Crystals of space group P6_3/mmc: formation energy, volume per atom and density

Below are formation energy, volume per atom and density of 6 crystals of space group P6_3/mmc. None of the values is measured. They were computed in UPET 0.3.1 with PET-OMAD-S. Unlike the other columns, the mean atomic mass is taken from the formula.

| crystal | mean atomic mass (u) | formation energy (eV/atom) | volume per atom (Å³) | density (g/cm³) |
|---|---|---|---|---|
| ScHf3 | 145 | -0.009 | 21.82 | 11.0 |
| Zr2AlN | 56 | -1.223 | 16.07 | 5.8 |
| Zr2AlC | 55 | -0.717 | 16.90 | 5.4 |
| Zn2Bi | 113 | 0.233 | 20.89 | 9.0 |
| YAl3C3 | 29 | -0.328 | 12.39 | 3.9 |
| Au2Sn | 171 | -0.045 | 19.59 | 14.5 |

- At the top of the volume per atom range is ScHf3, with 21.82 Å³. At the bottom is YAl3C3, with 12.39 Å³.
- Sorting by formation energy roughly sorts by volume per atom too. The crystals with a higher formation energy mostly show a larger volume per atom.
- Compare Zn2Bi with ScHf3. The formation energy of Zn2Bi is higher, at 0.233 eV/atom against -0.009 eV/atom. The volume per atom of Zn2Bi is smaller, at 20.89 Å³ against 21.82 Å³. This breaks the trend.
- Of the crystals listed, 3 contain aluminium. On average, their volume per atom is 15.12 Å³. For the others it is 20.77 Å³.